**Defect formation energy, maximum gap near the Fermi level and maximum shift of a host atom for a set of point defects in crystals that contain zirconium**

Calculated defect formation energy, maximum gap near the Fermi level and maximum shift of a host atom are given for 8 point defects in crystals that contain zirconium. The calculations used r2SCAN+rVV10 and were run in the unnamed code.

```
crystal        crystal structure                                             defect  defect formation energy (eV)  max. gap near the Fermi level (eV)  max. shift of a host atom (Å)
ZrTiPb2O6                   P4mm         O vacancy (next to 1 Ti), cell of 29 atoms                          5.12                               1.480                          0.694
ZrTi2Pb3O9                    Cm  Zr-on-Pb antisite (5-fold site), cell of 30 atoms                         -2.05                               2.612                          0.622
ZrTi3O8                     P2/m          O vacancy (site 2 of 4), cell of 47 atoms                          5.34                               2.406                          0.300
ZrHf2Si4SnO16               Immm          O vacancy (site 2 of 5), cell of 23 atoms                          6.38                               1.827                          0.295
ZrHfO4                    I4_1/a                       Hf vacancy, cell of 23 atoms                         17.35                               3.288                          0.212
ZrHfGe2O8                    I-4         Ge vacancy (site 1 of 2), cell of 23 atoms                         11.39                               3.147                          0.128
ZrHf3O8                    P-4m2  Zr-on-Hf antisite (site 2 of 2), cell of 48 atoms                          0.11                               4.914                          0.013
Zr2HfTiO8                  I-42m                Hf-on-Zr antisite, cell of 48 atoms                         -0.11                               3.901                          0.011
```

The maximum shift of a host atom and the maximum gap near the Fermi level broadly move in opposite directions: a larger maximum shift of a host atom usually comes with a smaller maximum gap near the Fermi level. The tendency does not hold for the Zr-on-Pb antisite in ZrTi2Pb3O9 compared with the O vacancy in ZrHf2Si4SnO16. With a larger maximum shift of a host atom (0.622 Å, against 0.295 Å for the O vacancy in ZrHf2Si4SnO16), the Zr-on-Pb antisite in ZrTi2Pb3O9 has a larger maximum gap near the Fermi level, 2.612 eV against 1.827 eV. The mean maximum gap near the Fermi level is 3.415 eV over the 5 crystals that contain hafnium and 2.166 eV over all other entries. Only neutral defects are considered. Atoms are exchanged with the pure elements.